## Calculated mean nearest-neighbour distance, formation energy and density for crystals that contain magnesium

Computed values of the mean nearest-neighbour distance, formation energy and density are given for 9 crystals that contain magnesium. We used PET-MAD-S 1.6 within UPET.

```
crystal	mean nearest-neighbour distance (Å)	formation energy (eV/atom)	density (g/cm³)
Mg2CdPbF8 (I4/mmm)	2.2425	-3.03	5.8
MgZn3SeS3 (Pm)	2.3614	-1.13	3.9
MgZn2Hg3S6 (P3m1)	2.4296	-0.70	5.6
MgZnSe2 (R3m)	2.4857	-1.15	4.2
Mg3Te2Se (I-4m2)	2.7001	-1.20	3.6
MgPbS2 (R-3m)	2.7400	-1.16	5.6
Mg4GaBi (R-3m)	2.7660	-0.23	4.2
Mg2Zn (antifluorite)	2.7853	0.05	2.8
MgTl (CsCl type)	3.1457	-0.05	7.9
```

At 0.05 eV/atom, Mg2Zn shows the highest formation energy of the set. Mg2CdPbF8 shows the lowest, with -3.03 eV/atom. We observe a positive trend between the mean nearest-neighbour distance and the formation energy. Exceptions may occur. Mg3Te2Se and MgZn3SeS3 form an exception. Mg3Te2Se leads in mean nearest-neighbour distance, with 2.7001 Å against 2.3614 Å. Its formation energy is lower nonetheless, with -1.20 eV/atom against -1.13 eV/atom.